Point defects in crystals that contain silicon: gap between filled and empty levels and maximum atomic spin moment

The values in the table come from PBE calculations in CP2K 2026.2 and give the gap between filled and empty levels and maximum atomic spin moment of 7 point defects in crystals that contain silicon.

```
crystal    crystal structure                                       defect  gap between filled and empty levels (eV)  max. spin moment of an atom (μB)
Si3Ge3N8                  Cc                    C-doped, cell of 28 atoms                                       1.1                              0.86
SnSiO4                  P2_1                 Si vacancy, cell of 23 atoms                                       1.0                              1.06
SiO2                  P3_221                   Sb-doped, cell of 27 atoms                                       0.8                              0.44
HfTiSi2O8               Cmmm             F interstitial, cell of 25 atoms                                       0.3                              0.40
Si11Ge                    Cm  Si vacancy (site 1 of 11), cell of 35 atoms                                       0.0                              0.04
CaSiSnO5                C2/c                   Al-doped, cell of 32 atoms                                       0.0                              0.29
Si5GeN8                  I-4   Si vacancy (site 1 of 2), cell of 27 atoms                                       0.0                              0.66
```

The maximum atomic spin moment and the gap between filled and empty levels largely go together: a larger maximum atomic spin moment usually comes with a larger gap between filled and empty levels. Compared with the F interstitial in HfTiSi2O8, the Si vacancy in Si5GeN8 has a larger maximum atomic spin moment, 0.66 μB against 0.40 μB, but a gap between filled and empty levels that is smaller, 0.0 eV against 0.3 eV.